Calculated ionisation energy and band gap for single layers

For 10 single layers we have calculated the ionisation energy and band gap with PBE+D3, using GPAW 26.7.0, and the results are collected in the following table. The geometries entering these calculations come from a prior relaxation with PBE.

```json
[
  {"crystal": "BiBr3", "ionisation energy (eV)": 7.3, "band gap (eV)": 2.96},
  {"crystal": "BiI3", "ionisation energy (eV)": 6.6, "band gap (eV)": 2.57},
  {"crystal": "Be2SnSe6O", "ionisation energy (eV)": 5.9, "band gap (eV)": 1.42},
  {"crystal": "Ga2In4Se3S3", "ionisation energy (eV)": 5.9, "band gap (eV)": 1.51},
  {"crystal": "Sb2SeS2", "ionisation energy (eV)": 5.8, "band gap (eV)": 0.72},
  {"crystal": "Sb4SeS5", "ionisation energy (eV)": 5.7, "band gap (eV)": 0.65},
  {"crystal": "Sb4Se5S", "ionisation energy (eV)": 5.2, "band gap (eV)": 0.53},
  {"crystal": "GeS", "ionisation energy (eV)": 5.1, "band gap (eV)": 1.78},
  {"crystal": "BiSb5Te9", "ionisation energy (eV)": 5.1, "band gap (eV)": 0.67},
  {"crystal": "BiSb3Te6", "ionisation energy (eV)": 4.5, "band gap (eV)": 0.58}
]
```

Of the crystals in the table, BiBr3 has the highest ionisation energy, 7.3 eV, and BiSb3Te6 the lowest, 4.5 eV. In most cases, a crystal with a larger band gap also has a higher ionisation energy, though this should be read as a tendency rather than a strict rule. GeS is one case that doesn't fit. Its band gap of 1.78 eV is larger than the 0.72 eV of Sb2SeS2. Its ionisation energy of 5.1 eV is lower than the 5.8 eV of Sb2SeS2. For the 5 crystals that contain antimony, the mean ionisation energy is 5.3 eV, and for all the others it is 6.2 eV.